Results for crystals that contain strontium: band gap, longitudinal speed of sound and elastic constant C44

The table below lists the band gap, longitudinal speed of sound and elastic constant C44 of 17 crystals that contain strontium. All values were calculated with PBEsol in VASP.

| crystal | structure | band gap (eV) | longitudinal speed of sound (km/s) | C44 (GPa) |
|---|---|---|---|---|
| BaSrHfGeO6 | F-43m | 4.322 | 6.55 | 112.3 |
| BaSrHfTiO6 | F-43m | 2.435 | 6.82 | 99.0 |
| SrSn2PbO6 | P4/mmm | 1.364 | 6.01 | 81.1 |
| SrRh2Ge2 | I4/mmm | 0.000 | 4.81 | 64.2 |
| Sr2HfPbO6 | Fm-3m | 2.595 | 5.74 | 59.2 |
| SrFe2As2 | I4/mmm | 0.000 | 4.74 | 53.8 |
| SrSi2 | P4_332 | 0.000 | 5.50 | 47.7 |
| SrPbO3 | cubic perovskite | 0.000 | 5.21 | 47.6 |
| SrGaGeH | P3m1 | 0.382 | 4.59 | 42.0 |
| SrO | NiAs type | 2.954 | 5.48 | 38.7 |
| BaSrW2O8 | I-4 | 4.414 | 4.04 | 28.4 |
| SrClF | P4/nmm | 5.728 | 4.71 | 27.9 |
| SrLiAs | P-6m2 | 0.596 | 4.46 | 19.3 |
| RbSrCO3F | P-6m2 | 4.216 | 4.71 | 16.8 |
| KSrCO3F | P-6m2 | 4.158 | 5.08 | 15.9 |
| BaSrPCl | P4/mmm | 0.000 | 4.23 | 14.5 |
| BaSrNF | R3m | 1.497 | 4.07 | 14.4 |

As a rule, though with some deviations, the crystals whose elastic constant C44 is higher are also those whose longitudinal speed of sound is higher. SrGaGeH and KSrCO3F do not follow the tendency. The elastic constant C44 is 42.0 GPa for SrGaGeH and 15.9 GPa for KSrCO3F, so higher for SrGaGeH, while the longitudinal speed of sound of SrGaGeH (4.59 km/s) is lower than that of KSrCO3F (5.08 km/s).

Another exception concerns SrFe2As2, whose elastic constant C44 of 53.8 GPa is higher than the 38.7 GPa of SrO, while its longitudinal speed of sound of 4.74 km/s is nonetheless lower than the 5.48 km/s of SrO. The values of the elastic constant C44 span the interval between 14.4 GPa, found for BaSrNF, and 112.3 GPa, found for BaSrHfGeO6. The band gaps given by PBEsol are typically lower than those found by measurement.